We look at 17 crystals of space group P-3m1. The table gives their mean nearest-neighbour distance and formation energy. The values were calculated in GPAW with LDA.

| crystal | mean nearest-neighbour distance (Å) | formation energy (eV/atom) |
|---|---|---|
| LaLuSc2O6 | 2.08 | -3.79 |
| Ga2Ge2O5 | 2.11 | -1.46 |
| In2Ge2O5 | 2.21 | -1.32 |
| La2O3 | 2.40 | -3.72 |
| NbWS4 | 2.41 | -1.13 |
| MoSeS | 2.42 | -0.91 |
| Al3Ni2Rh | 2.48 | -0.79 |
| ZrPtSe4 | 2.57 | -0.89 |
| In3Ni2 | 2.58 | -0.25 |
| Al2PdGe2 | 2.59 | -0.14 |
| TaAsBr | 2.60 | -0.55 |
| SrZn2As2 | 2.61 | -0.67 |
| Ge2Sb2S5 | 2.64 | -0.35 |
| BaCd2P2 | 2.72 | -0.62 |
| SnPb2S3 | 2.88 | -0.58 |
| CdPb2Se3 | 2.90 | -0.49 |
| Lu2Mg3Sc | 3.08 | -0.01 |

- Sort the crystals by mean nearest-neighbour distance. The formation energy then mostly grows as well. So a larger mean nearest-neighbour distance tends to mean a higher formation energy.
- Not every pair follows the trend. Take BaCd2P2 and In3Ni2, with a mean nearest-neighbour distance of 2.72 Å and 2.58 Å. The formation energy values are -0.62 eV/atom and -0.25 eV/atom. So the formation energy of BaCd2P2 is lower, against the trend.
- Compare La2O3 with MoSeS. The mean nearest-neighbour distance is almost equal, 2.40 Å and 2.42 Å. But the formation energy is -3.72 eV/atom for La2O3 and -0.91 eV/atom for MoSeS.